Mean nearest-neighbour distance, band gap and density of crystals that contain potassium

The table below holds 14 crystals that contain potassium. Its columns give the mean nearest-neighbour distance, band gap and density. The values come from calculations with LAK in VASP 6.6.1. The column for mean atomic mass comes from the chemical formula alone.

```json
[
  {"crystal": "K3NaSe2O8", "structure": "P-3m1", "mean nearest-neighbour distance (Å)": 1.915, "band gap (eV)": 4.64, "density (g/cm³)": 3.3, "mean atomic mass (u)": 30.44},
  {"crystal": "RbKCrF6", "structure": "F-43m", "mean nearest-neighbour distance (Å)": 2.082, "band gap (eV)": 0.00, "density (g/cm³)": 3.5, "mean atomic mass (u)": 32.28},
  {"crystal": "K2BaGeO4", "structure": "I-4", "mean nearest-neighbour distance (Å)": 2.124, "band gap (eV)": 3.20, "density (g/cm³)": 3.6, "mean atomic mass (u)": 44.02},
  {"crystal": "K2TaNbO6", "structure": "P4/mmm", "mean nearest-neighbour distance (Å)": 2.174, "band gap (eV)": 2.06, "density (g/cm³)": 5.7, "mean atomic mass (u)": 44.80},
  {"crystal": "KTaO3", "structure": "Fd-3m", "mean nearest-neighbour distance (Å)": 2.146, "band gap (eV)": 3.54, "density (g/cm³)": 5.9, "mean atomic mass (u)": 53.61},
  {"crystal": "KScHf2O6", "structure": "Amm2", "mean nearest-neighbour distance (Å)": 2.091, "band gap (eV)": 4.00, "density (g/cm³)": 6.4, "mean atomic mass (u)": 53.70},
  {"crystal": "RbK2BiCl6", "structure": "Fm-3m", "mean nearest-neighbour distance (Å)": 3.015, "band gap (eV)": 4.30, "density (g/cm³)": 2.6, "mean atomic mass (u)": 58.53},
  {"crystal": "KAs2", "structure": "cubic Laves", "mean nearest-neighbour distance (Å)": 3.135, "band gap (eV)": 0.00, "density (g/cm³)": 4.3, "mean atomic mass (u)": 62.98},
  {"crystal": "KHgCl3", "structure": "cubic perovskite", "mean nearest-neighbour distance (Å)": 2.885, "band gap (eV)": 0.25, "density (g/cm³)": 3.8, "mean atomic mass (u)": 69.21},
  {"crystal": "K4CdSb2", "structure": "R-3m", "mean nearest-neighbour distance (Å)": 3.218, "band gap (eV)": 1.07, "density (g/cm³)": 2.6, "mean atomic mass (u)": 73.19},
  {"crystal": "K2SnBr6", "structure": "P4/mnc", "mean nearest-neighbour distance (Å)": 2.811, "band gap (eV)": 2.17, "density (g/cm³)": 3.8, "mean atomic mass (u)": 75.15},
  {"crystal": "RbK2AuO", "structure": "P4/mmm", "mean nearest-neighbour distance (Å)": 2.873, "band gap (eV)": 0.42, "density (g/cm³)": 4.1, "mean atomic mass (u)": 75.33},
  {"crystal": "KI", "structure": "rock salt", "mean nearest-neighbour distance (Å)": 3.527, "band gap (eV)": 4.52, "density (g/cm³)": 3.1, "mean atomic mass (u)": 83.00},
  {"crystal": "K2PbBr6", "structure": "P4/mnc", "mean nearest-neighbour distance (Å)": 2.904, "band gap (eV)": 0.89, "density (g/cm³)": 4.2, "mean atomic mass (u)": 84.98}
]
```

Of all crystals in the table, KI has the largest mean nearest-neighbour distance, at 3.527 Å. The smallest mean nearest-neighbour distance belongs to K3NaSe2O8, at 1.915 Å. Crystals with a larger mean nearest-neighbour distance mostly have a higher mean atomic mass as well. This is a tendency, not a strict rule. RbK2BiCl6 and K2SnBr6 do not fit the tendency. RbK2BiCl6 has a larger mean nearest-neighbour distance (3.015 Å, against 2.811 Å for K2SnBr6). Its mean atomic mass is lower all the same (58.53 u, against 75.15 u). We see the same break with KAs2 and RbK2AuO. For KAs2, the mean nearest-neighbour distance is 3.135 Å. For RbK2AuO, it is 2.873 Å. So KAs2 has the larger mean nearest-neighbour distance of the two. Still, its mean atomic mass is lower: 62.98 u for KAs2 and 75.33 u for RbK2AuO.